Calculations with tblite at the GFN1-xTB level supply the shear modulus and mean nearest-neighbour distance of the 17 crystals of space group Pmm2 assembled in the table. The mean atomic mass requires no calculation, since it is fixed by the formula of each crystal.

```
crystal      mean atomic mass (u)  shear modulus (GPa)  mean nearest-neighbour distance (Å)
B4P3N                          19                151.0                                 1.80
Si3SnC4                        31                117.9                                 1.93
B4SbAsP2                       38                115.8                                 2.03
Ga3InSbN3                      61                 38.6                                 2.13
Si3Ge3PbC                      65                 38.0                                 2.22
Al5GaAsP5                      36                 36.1                                 2.40
Al6AsP5                        33                 36.1                                 2.39
Al3Ga3As2P4                    47                 33.9                                 2.41
Al5InP6                        36                 31.9                                 2.41
TaW2MoS8                       75                 30.6                                 2.42
Al4As3N                        43                 30.3                                 2.19
AlGaIn2P4                      56                 29.6                                 2.44
AlGa5As4P2                     61                 27.8                                 2.45
ZrTaW2S8                       75                 23.7                                 2.43
In6AsP5                        77                 21.9                                 2.59
Al2InAuP4                      61                 17.1                                 2.40
In3As2P                        88                 16.4                                 2.60
```

Taken together, the entries show the shear modulus falling as the mean nearest-neighbour distance grows in most cases, so that a larger mean nearest-neighbour distance mostly goes with a lower shear modulus. One pair that goes against it is AlGaIn2P4 and Al2InAuP4. Although AlGaIn2P4 has the larger mean nearest-neighbour distance, 2.44 Å compared with 2.40 Å, its shear modulus of 29.6 GPa is higher than the 17.1 GPa of Al2InAuP4. In3As2P has the lowest shear modulus in the table, 16.4 GPa, whereas that of B4P3N, 151.0 GPa, is the highest.